## Calculated density and effective electron mass of crystals that contain indium

This table collects density and effective electron mass for 13 crystals that contain indium, each calculated with PBE in Quantum ESPRESSO.

| crystal | structure | density (g/cm³) | electron mass (mₑ) |
|---|---|---|---|
| Al2GaInN4 | Pm | 5.0 | 0.207 |
| GaInP2 | P-4m2 | 4.3 | 0.067 |
| AlInCu2O4 | C2/m | 5.7 | 0.517 |
| ScInSiGeO7 | P1 | 4.5 | 0.438 |
| YSc2In2N5 | R-3m | 6.2 | 0.606 |
| Sc4In3N7 | R-3m | 6.1 | 0.382 |
| AlInCu2O4 | P-3m1 | 5.7 | 0.527 |
| Ga3InN4 | P3m1 | 6.2 | 0.096 |
| YIn2N3 | P-3m1 | 7.3 | 0.120 |
| ZnIn2Te4 | I-4 | 5.5 | 0.094 |
| Sc2In3N5 | R-3m | 6.8 | 0.171 |
| ZnIn2O4 | spinel | 6.5 | 0.173 |
| Y2In3BN6 | Cm | 5.7 | 0.162 |

At the top of the range in density stands YIn2N3 with 7.3 g/cm³. At the bottom stands GaInP2 with 4.3 g/cm³. In this table, density and effective electron mass show no clear relation. The mean density is 5.2 g/cm³ among the 3 crystals that contain gallium and 6.0 g/cm³ among the others.

PBE usually gives volumes slightly larger than measured, and so densities slightly too low.